The table lists the mean nearest-neighbour distance and birefringence of 9 crystals of three elements, calculated with PBEsol in VASP.

| crystal | structure | mean nearest-neighbour distance (Å) | birefringence, extraordinary less ordinary index |
|---|---|---|---|
| ZnBeSe2 | P3m1 | 2.28 | 0.067 |
| NaTaO3 | P4/mbm | 2.09 | 0.007 |
| K4ClF3 | Pm-3m | 2.83 | 0.000 |
| K4HCl3 | Pm-3m | 3.08 | 0.000 |
| Li4I3Cl | Pm-3m | 2.87 | 0.000 |
| Ag2PtCl6 | Fm-3m | 2.51 | 0.000 |
| Mg2SiO4 | I-42d | 1.74 | −0.015 |
| BaSr2Cl6 | P-6 | 3.01 | −0.026 |
| Zr3TiO8 | P-4m2 | 2.03 | −0.235 |

In this set, Zr3TiO8 has the lowest birefringence, -0.235, and ZnBeSe2 the highest, 0.067. In this table, the birefringence and the mean nearest-neighbour distance show no clear relation.